Calculated values of band gap, density and mean nearest-neighbour distance across crystals of space group P1 that contain sulfur

For 16 crystals of space group P1 that contain sulfur, the table reports the band gap, density and mean nearest-neighbour distance. All entries come from PBEsol calculations that we run in VASP 6.6.1.

```
crystal	band gap (eV)	density (g/cm³)	mean nearest-neighbour distance (Å)
Pt3Te2Se2S2	0.0	9.7	2.51
Hg4Te2SeS	0.0	7.9	2.65
Cu2HgPbSeS3	0.0	6.6	2.36
GaIn3Te3S	0.0	6.5	2.85
Pd4TeSe4S3	0.0	6.4	2.33
Pd4TeSeS6	0.0	5.8	2.24
Zn12Te10SeS	1.1	5.6	2.53
Zn2Cd3TeSeS3	0.8	5.2	2.45
MgZnCd2Te3S	1.1	5.1	2.52
La3Y3TaNbS14	1.0	4.7	2.53
MgZnCd2TeS3	1.3	4.5	2.43
ZrVTeS7	0.0	4.3	2.30
Li6Sb2Se5S	1.7	3.9	2.54
Li2SnS2O	1.6	3.3	2.11
Si2SnS5O	1.7	3.0	2.00
K4Se3S3	0.9	2.9	2.59
```

The band gap and the density run in opposite directions: where the band gap is larger, the density is usually lower. The trend does not hold for Zn12Te10SeS and ZrVTeS7. Although the band gap of Zn12Te10SeS is larger (1.1 eV against 0.0 eV), its density is higher (5.6 g/cm³ against 4.3 g/cm³). We find a further counterexample in MgZnCd2TeS3 and K4Se3S3. With 1.3 eV, MgZnCd2TeS3 has the larger band gap, while K4Se3S3 reaches 0.9 eV. The density of MgZnCd2TeS3, however, is higher, at 4.5 g/cm³ compared with 2.9 g/cm³ for K4Se3S3. For the 10 entries that contain tellurium, the average density comes to 6.1 g/cm³, while the remaining entries average 4.1 g/cm³.